## Table of lattice parameter a, maximum atomic spin moment and degree of spin polarisation near the Fermi level: crystals of space group P-6m2 that contain selenium

Logged here are 9 crystals of space group P-6m2 that contain selenium with their lattice parameter a, maximum atomic spin moment and degree of spin polarisation near the Fermi level, computed at the PBE+D3(BJ) level using the unnamed code. The column of mean atomic mass comes from the chemical formula, not from the calculations.

| crystal | a (Å) | max. spin moment of an atom (μB) | degree of spin polarisation (%) | mean atomic mass (u) |
|---|---|---|---|---|
| LaVTe2Se2 | 4.010 | 1.85 | 80.2 | 100.50 |
| ScVTe2Se2 | 3.695 | 1.04 | 6.8 | 84.84 |
| VBiSe4 | 3.509 | 0.97 | 10.9 | 95.97 |
| ReTeSe | 3.390 | 0.42 | 14.8 | 130.93 |
| VGaSe2S2 | 3.385 | 0.87 | 35.3 | 57.12 |
| ReWSe4 | 3.270 | 0.22 | 8.5 | 114.32 |
| VCoSe2S2 | 3.261 | 0.72 | 25.6 | 55.32 |
| VFeSe2S2 | 3.216 | 1.36 | 34.4 | 54.81 |
| VMnSe2S2 | 3.180 | 1.26 | 38.1 | 54.66 |

Where the mean atomic mass is higher, the lattice parameter a is mostly larger as well, though not in every case. Compare ReWSe4 and ScVTe2Se2. Although ReWSe4 has the higher mean atomic mass (114.32 u, with 84.84 u for ScVTe2Se2), its lattice parameter a is smaller, at 3.270 Å against 3.695 Å. The lattice parameter a is largest for LaVTe2Se2 (4.010 Å) and smallest for VMnSe2S2 (3.180 Å).